Crystals that contain carbon: minimum direct gaps

We calculated the minimum direct gaps of 7 crystals that contain carbon with LAK, using VASP 6.6.1. The values are collected below. The crystal structures were relaxed beforehand with HSE06+D3. The column for mean atomic mass is taken from the formula of each crystal rather than calculated.

```
crystal,mean atomic mass (u),minimum direct gap (eV)
Se2C (rutile),57,2.587
CO2 (P4_2/mnm),15,7.250
Se2C (P4_2/mnm),57,2.643
CS2 (P4_2/mnm),25,3.428
CO2 (rutile),15,7.250
CO2 (Pa-3),15,7.096
Te2C (P4_2/mnm),89,1.795
```

Crystals with a larger minimum direct gap mostly have a lower mean atomic mass. Crystals that contain oxygen (3 of them) average 7.199 eV in minimum direct gap, compared with 2.613 eV for the remaining entries.